# Density of states near the Fermi level, net spin moment per atom and degree of spin polarisation near the Fermi level across crystals that contain sulfur, computed values

The values in the table are computed ones: the density of states near the Fermi level, net spin moment per atom and degree of spin polarisation near the Fermi level of 6 crystals that contain sulfur, from revPBE runs in GPAW. We did not relax the structures with the same method. They had been relaxed with PBE before these calculations. The mean atomic mass is included for reference and is simply worked out from the formula of each crystal.

```
crystal    structure  DOS within 0.2 eV of the Fermi level (states/eV per atom)  mean atomic mass (u)  net moment per atom (μB)  degree of spin polarisation (%)
Rb4VS4         P-43m                                                        0.6                 57.89                       0.1                            100.0
CuSO4          F-43m                                                        1.0                 26.60                       0.2                             97.0
NbMn2AlS6         R3                                                        0.3                 42.21                       0.6                             86.8
CaNiSO          Pmmm                                                        0.5                 36.71                       0.2                             60.1
CrTlS2           R3m                                                        0.4                 80.12                       0.7                             53.0
MnS        rock salt                                                        0.5                 43.50                       2.3                              0.5
```

Crystals with a larger net spin moment per atom tend to have a lower degree of spin polarisation near the Fermi level, though this is not a strict rule. Compare NbMn2AlS6 with CaNiSO. Although NbMn2AlS6 has a larger net spin moment per atom (0.6 μB versus 0.2 μB), its degree of spin polarisation near the Fermi level is higher (86.8 % versus 60.1 %). Among these crystals, MnS has the lowest degree of spin polarisation near the Fermi level, 0.5 %, while Rb4VS4 has the highest degree of spin polarisation near the Fermi level, 100.0 %.